Below are 9 point defects in crystals that contain titanium. Their substitution energy and change in volume per atom were calculated using r2SCAN as implemented in the unnamed plane-wave code.

```
crystal	crystal structure	defect	substitution energy (eV)	change in volume (%)
Ti2Pd	I4/mmm	Hf-doped, cell of 27 atoms	0.095	1.2
TiFe4Si3	P4/mmm	As-doped, cell of 32 atoms	2.330	0.9
TiCoSi	P-62m	Fe-doped, cell of 27 atoms	0.524	0.1
Ba2ZrTiO6	Pmm2	In-doped, cell of 40 atoms	6.591	1.8
TiNiO3	R-3	In-doped, cell of 40 atoms	0.021	2.1
TiAl10Mo	R-3	Ge-doped, cell of 48 atoms	0.398	0.0
Ti4Co7Ge6	Im-3m	Ga-doped, cell of 34 atoms	0.067	0.0
Ti3VAl2C2	P3m1	Hf-doped, cell of 32 atoms	0.368	1.3
Ti3Ga	P6_3/mmc	Pb-doped, cell of 24 atoms	1.106	2.4
```

We see no obvious link between change in volume per atom and substitution energy in this set. The defects are neutral, and their energies are for atoms exchanged with the pure elements.